Crystals that contain niobium: elastic constant C33, longitudinal speed of sound, mean nearest-neighbour distance and elastic constant C12

This table gives elastic constant C33, longitudinal speed of sound, mean nearest-neighbour distance and elastic constant C12 for 18 crystals that contain niobium, all values calculated with PBEsol in VASP 6.6.1.

```
crystal	structure	C33 (GPa)	longitudinal speed of sound (km/s)	mean nearest-neighbour distance (Å)	C12 (GPa)
NbAu3Te3Se	R3m	57.5	2.66	2.59	21
TaNbSi	P3m1	270.6	4.80	2.54	124
Nb2PbO6	P-31m	98.2	5.02	2.05	126
NbBiO4	I4_1/amd	239.6	5.07	1.93	56
ZrNbC	R3m	275.6	5.65	2.20	116
Nb2Mo3	I4/mmm	418.0	6.16	2.74	148
NbAlRh2	P4/mmm	350.1	6.36	2.61	122
Nb2SiS	P6_3/mmc	256.0	6.49	2.52	124
Ta2NbCN2	P3m1	835.3	7.03	2.21	206
KNbO2	P6_3/mmc	298.4	7.18	2.26	107
HfNb2CN2	P-3m1	478.9	7.26	2.20	154
NbW2CN2	P-6m2	859.9	7.34	2.19	204
TaNb2CN2	P3m1	826.9	7.64	2.21	208
Sr2NbAlO6	P4/mmm	290.0	7.79	2.08	97
K2TaNbO6	P4/mmm	437.1	7.87	2.16	160
Nb2WCN2	P3m1	824.5	7.89	2.19	238
Zr2NbCN2	I4mm	596.5	8.19	2.23	237
Ti2NbC2N	I4mm	618.5	9.61	2.12	191
```

Elastic constant C12 and elastic constant C33 tend to rise together, a higher elastic constant C12 mostly going with a higher elastic constant C33. Nb2PbO6 departs from this: its elastic constant C12 is higher than that of KNbO2 (126 GPa against 107 GPa), yet its elastic constant C33 is lower (98.2 GPa against 298.4 GPa).

The comparison of Nb2SiS with Sr2NbAlO6 also runs counter to the tendency. The elastic constant C12 of Nb2SiS is higher (124 GPa against 97 GPa), while its elastic constant C33 (256.0 GPa) is lower than that of Sr2NbAlO6 (290.0 GPa). Crystals that contain nitrogen, 7 in number, average an elastic constant C33 of 720.1 GPa, the others 271.9 GPa. Of the crystals listed, NbW2CN2 has the highest elastic constant C33 (859.9 GPa) and NbAu3Te3Se the lowest elastic constant C33 (57.5 GPa).